We calculated band gaps for 10 crystals of space group Cmmm that contain oxygen with PBEsol in CP2K 2026.2, and the results are collected in the table below. We did not relax the structures in this step. That had already been done with PBE. The mean atomic mass in the table is not a calculated result. It follows directly from the formula.

```
crystal       mean atomic mass (u)  band gap (eV)
SrCaZr2O6                    40.61            3.2
TiWO4                        49.28            0.0
Sc3TaO7                      38.89            2.7
HfSn3S4O4                    60.57            0.0
HfGeO4                       52.52            1.3
TaNbO4                       56.31            0.0
W2TeO9                       53.27            0.6
W2MoO9                       50.64            0.2
SnSiO4                       35.13            1.7
BaSrLi8B4O12                 19.83            3.9
```

Sorting by mean atomic mass mostly sorts by band gap in reverse: crystals with a higher mean atomic mass generally show a smaller band gap. The trend breaks for W2TeO9 and TiWO4. With 53.27 u against 49.28 u, the mean atomic mass of W2TeO9 is higher, while its band gap of 0.6 eV is larger than the 0.0 eV of TiWO4.

SrCaZr2O6 and SnSiO4 do not follow the trend either. The mean atomic mass of SrCaZr2O6 is higher (40.61 u versus 35.13 u), while its band gap is larger (3.2 eV versus 1.7 eV for SnSiO4). Taking the 3 crystals that contain tungsten as one group, their mean band gap is 0.3 eV, while the rest of the table averages 1.8 eV. These results say nothing about whether each crystal can be made. A few of them exist only on paper.